A look at longitudinal speed of sound and elastic constant C12 in crystals that contain lithium

What follows are the calculated longitudinal speed of sound and elastic constant C12 of 12 crystals that contain lithium. The method was PET-MAD-S 1.6+D3(BJ), and the program was UPET.

```
crystal       structure  longitudinal speed of sound (km/s)  C12 (GPa)
LiHfAlPd          F-43m                                4.94        100
LiTiAlPd          F-43m                                6.10         95
LiZrAlPd          F-43m                                5.69         91
Li2BiSbO6            R3                                6.03         57
Li2GaInS4         I-42m                                4.88         50
LiHgP      half-Heusler                                3.83         43
Li2AgPSe4         I-42m                                3.60         36
LiSbS2            P-3m1                                4.63         31
NaLiSe           P4/nmm                                4.50         20
Li5Br2Cl3          R-3m                                4.78         19
BaLiTeF          P4/nmm                                3.86         15
LiAsCl6             R-3                                3.79         11
```

LiTiAlPd has the highest longitudinal speed of sound in the table. The lowest belongs to Li2AgPSe4. As a rule, the elastic constant C12 is higher where the longitudinal speed of sound is higher. Li5Br2Cl3 and LiHgP break the pattern. The longitudinal speed of sound of Li5Br2Cl3, 4.78 km/s, is higher than the 3.83 km/s of LiHgP. Even so, its elastic constant C12 is lower: 19 GPa against 43 GPa. The tendency also breaks down for BaLiTeF and Li2AgPSe4. With 3.86 km/s, BaLiTeF has a higher longitudinal speed of sound than Li2AgPSe4, which has 3.60 km/s. Even so, the elastic constant C12 of BaLiTeF is lower, at 15 GPa versus 36 GPa. In LiTiAlPd 6.10 km/s, LiZrAlPd 5.69 km/s, LiHfAlPd 4.94 km/s, a single element moves down its group. The longitudinal speed of sound drops steadily along the way.